### Crystals of space group P-6m2 that contain palladium and their volume per atom and net spin moment per atom

Here we compare 6 crystals of space group P-6m2 that contain palladium. For each, the table gives the volume per atom and net spin moment per atom. These were calculated with PBE, using VASP.

```
crystal,volume per atom (Å³),net moment per atom (μB)
Ta2V2Pd9Rh3,14.99,0.09
Sc4Ni3Pd6Rh3,15.17,0.00
V3GaPd12,14.83,0.08
V3AlNi6Pd6,13.09,0.04
Ni5Pd,11.82,0.60
Co2NiPd,12.21,1.15
```

Of all crystals in the table, Co2NiPd has the largest net spin moment per atom, at 1.15 μB. The smallest net spin moment per atom belongs to Sc4Ni3Pd6Rh3, at 0.00 μB. A larger volume per atom usually means a smaller net spin moment per atom in this table. The link is a tendency, not an exact one. Compare Ta2V2Pd9Rh3 with V3AlNi6Pd6. The volume per atom of Ta2V2Pd9Rh3 is larger, 14.99 Å³ against 13.09 Å³. But the net spin moment per atom of Ta2V2Pd9Rh3 is larger, 0.09 μB against 0.04 μB. Split the table into two groups. The 3 crystals that contain vanadium average 0.07 μB in net spin moment per atom. The rest average 0.58 μB.